Computed density and volume per atom for a set of crystals that contain hafnium

This section reports the density and volume per atom of 18 crystals that contain hafnium. The values were calculated with MACE, using MACE-MPA-0. The column of mean atomic mass is given for reference and follows from the formula alone.

| crystal | structure | mean atomic mass (u) | density (g/cm³) | volume per atom (Å³) |
|---|---|---|---|---|
| ZrHfTiNbO8 | I-4 | 45 | 6.66 | 11.2 |
| Zr4HfO10 | R-3m | 47 | 6.87 | 11.3 |
| Hf3SiO8 | C2/m | 58 | 8.40 | 11.4 |
| Hf2SiGeO8 | P2/c | 49 | 7.09 | 11.4 |
| Hf3TaN4 | P4/mmm | 97 | 13.97 | 11.5 |
| HfTi2SiO8 | C222 | 36 | 5.16 | 11.5 |
| HfTiNbVO8 | Pmmm | 42 | 5.90 | 11.7 |
| Hf3CN2 | P-3m1 | 96 | 13.42 | 11.9 |
| HfFe2O4 | spinel | 51 | 6.69 | 12.6 |
| Sr3ZrHfTiO9 | Amm2 | 48 | 5.82 | 13.8 |
| KLaHfSnO6 | P4mm | 57 | 6.83 | 13.9 |
| ZrHf3PC3 | Pmmm | 87 | 10.32 | 14.0 |
| Ba4Zr2HfSnO12 | P4/mmm | 61 | 6.72 | 15.1 |
| Hf2TiVSi4 | Pmm2 | 71 | 7.35 | 16.1 |
| ZrHfTa2Si4 | Pmm2 | 93 | 9.22 | 16.8 |
| HfSiGeO6 | P2 | 42 | 3.79 | 18.3 |
| HfSe2 | P2_1/c | 112 | 8.11 | 23.0 |
| Hf2GeSnO8 | P-4m2 | 56 | 3.38 | 27.7 |

In general, the density is higher where the mean atomic mass is higher. This does not hold for Hf2GeSnO8 compared with ZrHfTiNbO8. With a higher mean atomic mass, 56 u versus 45 u, Hf2GeSnO8 nonetheless has a lower density, 3.38 g/cm³ versus 6.66 g/cm³. The lower density of Hf2GeSnO8 compared with ZrHfTiNbO8 is explained by its volume per atom of 27.7 Å³, against 11.2 Å³, which outweighs its heavier atoms. For HfFe2O4 and Zr4HfO10, the tendency is not followed either. HfFe2O4 is found to have the higher mean atomic mass of the two (51 u and 47 u, respectively), whereas the density calculated for HfFe2O4 (6.69 g/cm³) is lower than that calculated for Zr4HfO10 (6.87 g/cm³). The densities range from 3.38 g/cm³ for Hf2GeSnO8 to 13.97 g/cm³ for Hf3TaN4. Averaged over the 12 crystals that contain oxygen, the density is 6.11 g/cm³. For the remaining crystals the mean is 10.40 g/cm³.